Crystals that contain iridium compared by elastic constant C12 and minimum optical phonon frequency

The following values of the elastic constant C12 and minimum optical phonon frequency refer to 13 crystals that contain iridium and were obtained from PET-OMat-S calculations performed with UPET 0.3.1. No calculation enters the mean atomic mass, which is determined by the formula of each crystal.

| crystal | structure | C12 (GPa) | mean atomic mass (u) | min. optical phonon at Γ (cm⁻¹) |
|---|---|---|---|---|
| AlCo2Ir | P4/mmm | 75 | 84 | 146.56 |
| MgIrAs2 | R3m | 88 | 92 | 36.85 |
| Al6CuIrMo | I4mm | 102 | 57 | 81.08 |
| IrRuSiGe | P4mm | 104 | 99 | 49.50 |
| TiAlCoIr | P4mm | 130 | 82 | 139.54 |
| Mn2Ni3Ir3 | P4mm | 135 | 108 | 110.87 |
| Ir3RuSn4 | R3 | 139 | 144 | 70.21 |
| Fe2NiIr | P4/mmm | 174 | 91 | 76.80 |
| NiIr3Si4 | R3 | 180 | 93 | 92.06 |
| Ga4NiIr3 | Im-3m | 189 | 114 | 75.49 |
| Ta4Fe2IrOs | R-3m | 195 | 152 | 61.37 |
| ZrGaIr4 | F-43m | 199 | 155 | -104.14 |
| AlNi2PtIr4 | R-3m | 220 | 139 | 65.01 |

For most pairs of crystals in the table, the one with the higher mean atomic mass also has the higher elastic constant C12. The tendency does not hold for MgIrAs2 and TiAlCoIr. With a mean atomic mass of 92 u, MgIrAs2 exceeds TiAlCoIr (82 u) in this respect, but its elastic constant C12 of 88 GPa is lower than that of TiAlCoIr, which is 130 GPa. The same departure is seen for IrRuSiGe relative to Fe2NiIr: with 99 u against 91 u, IrRuSiGe has the higher mean atomic mass, and yet its elastic constant C12 (104 GPa) is lower than that of Fe2NiIr (174 GPa). A similar mean atomic mass does not imply a similar elastic constant C12: MgIrAs2 and NiIr3Si4, at 92 u and 93 u, have elastic constant C12 values of 88 GPa and 180 GPa. Averaged over the 5 crystals that contain nickel, the elastic constant C12 is 180 GPa. For the others it is 129 GPa. With 220 GPa, AlNi2PtIr4 shows the highest elastic constant C12 of the set, while AlCo2Ir, with 75 GPa, shows the lowest.

An imaginary phonon frequency is shown in the table as a negative value. Such a frequency indicates that the structure does not represent a stable form.